The band gap and density of 11 crystals that contain caesium were computed at the PBEsol level with the unnamed plane-wave code. The table below collects the results.

| crystal | band gap (eV) | density (g/cm³) |
|---|---|---|
| Cs2WI6 (Fm-3m) | 0.0 | 5.7 |
| Cs2AgPBr6 (P4/mmm) | 0.0 | 4.8 |
| Cs2WBr3Cl3 (R3m) | 0.0 | 4.7 |
| CsTl3Sn2Cl12 (P-4m2) | 2.3 | 4.7 |
| CsRbPb2Cl6 (Pmn2_1) | 3.1 | 4.5 |
| Cs2AuSbCl6 (P4/mmm) | 0.0 | 4.4 |
| Cs4GeSnI7Cl5 (P1) | 0.4 | 4.3 |
| Cs3KF4 (Pm-3m) | 5.2 | 4.3 |
| Cs3CeF6 (Fm-3m) | 0.0 | 4.2 |
| CsTeO4 (I4_1/amd) | 0.0 | 4.1 |
| Cs2TiBr3Cl3 (R3m) | 1.6 | 3.9 |

In these results, density and band gap did not appear to be related in any clear way. At 5.7 g/cm³, Cs2WI6 showed the highest density of the table. Cs2TiBr3Cl3 showed the lowest density, at 3.9 g/cm³.